# Formation energy and lattice parameter a for crystals of space group I4mm that contain nitrogen

The table holds calculated formation energy and lattice parameter a. It covers 8 crystals of space group I4mm that contain nitrogen. The method is PET-OMAD-S, and the program is UPET.

```
crystal     formation energy (eV/atom)  a (Å)
YAlInN3                        -0.8252  3.297
LaScGaN3                       -0.9890  3.169
Sc3GaInN5                      -1.2008  3.165
Sc3AlInN5                      -1.4004  3.144
Zr3Hf3RuN7                     -1.6187  3.185
ZrTiVN3                        -1.6254  3.045
Zr3Hf3SiN7                     -1.6308  3.164
ZrHf2Nb2N5                     -1.6543  3.144
```

Where the formation energy is higher, the lattice parameter a is usually larger too. Sc3GaInN5 and Zr3Hf3RuN7 run against this tendency. The formation energy of Sc3GaInN5 is higher, at -1.2008 eV/atom against -1.6187 eV/atom. Yet its lattice parameter a is smaller, at 3.165 Å against 3.185 Å. The 3 crystals that contain indium have a mean lattice parameter a of 3.202 Å. The others have a mean of 3.141 Å.